Calculated values of maximum zone-centre phonon frequency without LO shift, minimum optical phonon frequency, density and mean nearest-neighbour distance across crystals of four elements

The table below lists the calculated maximum zone-centre phonon frequency without LO shift, minimum optical phonon frequency, density and mean nearest-neighbour distance of 9 crystals of four elements. All values were obtained with SevenNet-l3i5 in SevenNet.

| crystal | structure | max. phonon at Γ, no LO shift (cm⁻¹) | min. optical phonon at Γ (cm⁻¹) | density (g/cm³) | mean nearest-neighbour distance (Å) |
|---|---|---|---|---|---|
| Li4YVO6 | C2 | 689.55 | 65.93 | 3.69 | 2.00 |
| TaNb2AsO10 | P4mm | 992.63 | −198.72 | 3.95 | 1.86 |
| Li4YSbO6 | C2 | 671.04 | 56.17 | 4.34 | 2.07 |
| GaB2SbP2 | P3m1 | 646.11 | 93.20 | 4.64 | 2.11 |
| MgMn2Ni4Si | R-3m | 296.40 | 89.34 | 6.78 | 2.42 |
| Nb2Cr2CN | P4mm | 669.87 | −62.57 | 7.52 | 2.06 |
| MnCoNi3Pd3 | Pmm2 | 248.56 | 91.98 | 9.77 | 2.56 |
| Pd4Pt2Si2Ge | Amm2 | 395.18 | 47.56 | 11.59 | 2.47 |
| Zr2Ta2ReW | C2/m | 223.40 | 71.29 | 13.08 | 2.86 |

The highest density in the table belongs to Zr2Ta2ReW (13.08 g/cm³), and the lowest belongs to Li4YVO6 (3.69 g/cm³). In general, the maximum zone-centre phonon frequency without LO shift is lower where the density is higher, although the trend is not strict. The trend does not hold for TaNb2AsO10 and Li4YVO6. Although the density of TaNb2AsO10, 3.95 g/cm³, is higher than that of Li4YVO6, 3.69 g/cm³, its maximum zone-centre phonon frequency without LO shift is higher, at 992.63 cm⁻¹ against 689.55 cm⁻¹. For the 3 crystals that contain oxygen, the mean density comes to 3.99 g/cm³, against 8.90 g/cm³ for all others. The phonon frequencies are tabulated with imaginary modes given as negative numbers, so any negative value signals that the structure is unstable as it stands.